What follows is a table of 11 crystals of space group P-4m2 with their elastic constant C13 and elastic constant C12, each value calculated with PET-OMAD-S in UPET.

```
crystal,C13 (GPa),C12 (GPa)
ScInN2,116,75.5
InBN2,146,71.2
GaBN2,169,69.0
La2ZnAgSb4,47,53.1
AlBN2,170,52.2
Ga3InB2P6,67,41.8
GeSn2Pb4C,37,37.6
In3AgAs2Se2,44,29.5
In6SbAs2P3,44,26.9
Cd4Te3Se,37,24.7
HfAlTlBi2,26,18.0
```

The elastic constant C12 and the elastic constant C13 broadly go together here, so that a higher elastic constant C12 usually comes with a higher elastic constant C13. ScInN2 and AlBN2 go against the trend. With an elastic constant C12 of 75.5 GPa, ScInN2 lies above AlBN2 at 52.2 GPa, while its elastic constant C13 is lower, at 116 GPa against 170 GPa.